Below are 13 point defects in crystals that contain titanium. For each, the change in volume per atom, distance to the site's neighbours and density of states near the Fermi level are given. The values come from PBE calculations in VASP 6.6.1.

```
crystal      crystal structure                                         defect  change in volume (%)  mean distance to neighbours (Å)  DOS within 0.4 eV of the Fermi level (states/eV per atom)
HfTiSi2Ge2                F222                                         25% Sn                   5.5                           2.9276                                                       0.36
TiSi                      Cmmm                                         25% Ge                   2.9                           2.7810                                                       0.64
NaTiO2                    R-3m                                       14.3% Hf                   2.6                           2.0983                                                       0.43
Zr3Ti4PdSi8                 Pm                                         25% Sc                   2.2                           2.7505                                                       0.56
HfTi2NbN4                 P3m1                     Zr-doped, cell of 32 atoms                   1.6                           2.2225                                                       0.40
HfTi3N4                 P4/mmm                                          25% C                   1.6                           2.1353                                                       0.35
Ti4Si7Ge                    C2                                       8.33% Hf                   1.3                           2.7533                                                       0.36
Ti5C2N3                 I4/mmm                                          20% W                   1.3                           2.1577                                                       0.41
Ti2CrN3                  P-3m1                                        12.5% W                   1.0                           2.1475                                                       0.42
TiN                  rock salt                     Nb-doped, cell of 32 atoms                   0.9                           2.1711                                                       0.42
HfTiSi2                 P2_1/m  25% Zr, +3% biaxial strain in the (100) plane                   0.3                           2.7618                                                       0.41
TiTaAl4                   Imma                     Ge-doped, cell of 24 atoms                   0.1                           2.8239                                                       0.49
TiSi2                     Fddd                                        12.5% V                  −1.4                           2.6422                                                       0.34
```

There is no clear link between the change in volume per atom and the density of states near the Fermi level in these data. The change in volume per atom is largest for HfTiSi2Ge2 with 25% Sn, 5.5 %, and smallest for TiSi2 with 12.5% V, −1.4 %.